# Crystals of space group P3m1 that contain arsenic and their calculated band gap, elastic constant C44 and lattice parameter a

This brief covers 16 crystals of space group P3m1 that contain arsenic. Their band gap, elastic constant C44 and lattice parameter a, as listed in the table, were calculated with r2SCAN in the unnamed code.

```
crystal	band gap (eV)	C44 (GPa)	a (Å)
AlGa2AsP2	1.6	46	3.9119
AlB2Sb2As	0.9	56	3.8049
Al6SbAs5	0.9	37	4.0727
In3AsP2	0.6	28	4.2233
Ga5InAs6	0.5	35	4.0433
Ga3InAs4	0.4	33	4.0711
Al3Ga3SbAs5	0.3	39	4.0676
GaInAs2	0.2	29	4.1505
Al2InSbAs2	0.2	29	4.2094
In6Sb3As2P	0.0	22	4.4549
In3AsPN	0.0	27	4.0027
In6SbAs5	0.0	24	4.3734
GaIn5SbAs5	0.0	23	4.3099
TaWMoAs3	0.0	169	3.3641
Ga4SbAs2P	0.0	36	4.0382
AlIn3As3N	0.0	27	4.0406
```

Of all entries, the elastic constant C44 is highest for TaWMoAs3, at 169 GPa, and lowest for In6Sb3As2P, at 22 GPa. Crystals with a higher elastic constant C44 tend to have a smaller lattice parameter a.

Al6SbAs5 and In3AsPN run against this tendency. The elastic constant C44 of Al6SbAs5 is higher (37 GPa against 27 GPa), yet its lattice parameter a is larger (4.0727 Å against 4.0027 Å). Averaged over the 10 crystals that contain indium, the elastic constant C44 is 28 GPa. For the remaining crystals the mean is 64 GPa.